Given below are Young's modulus and transverse speed of sound of 15 crystals of two elements, as calculated with PBE using the unnamed plane-wave code.

```
crystal    structure  Young's modulus (GPa)  transverse speed of sound (km/s)
SrCa2           C2/c                     18                              1.86
TiNb       CsCl type                     24                              1.11
MnS        rock salt                     95                              3.01
ZnO      zinc blende                    111                              2.73
Si5Sn           P3m1                    119                              3.91
Ge7C           P-43m                    120                              3.05
SiGe3             Cm                    122                              3.38
Y2O3            Ia-3                    163                              3.56
ZrSi2           Cmcm                    227                              4.42
Ga2O3           R-3c                    227                              3.74
TiO2          rutile                    279                              5.13
Al2O3           Fdd2                    287                              5.40
OsAs2           Pnnm                    288                              3.32
Si3N4         P6_3/m                    307                              6.19
TaN        NiAs type                    530                              3.78
```

TaN has the highest Young's modulus in the table, at 530 GPa. SrCa2 has the lowest, at 18 GPa. Where the transverse speed of sound is higher, the Young's modulus is usually higher as well. Compare Si5Sn (transverse speed of sound 3.91 km/s, Young's modulus 119 GPa) with OsAs2 (transverse speed of sound 3.32 km/s, Young's modulus 288 GPa). Si5Sn has the higher transverse speed of sound, yet the lower Young's modulus.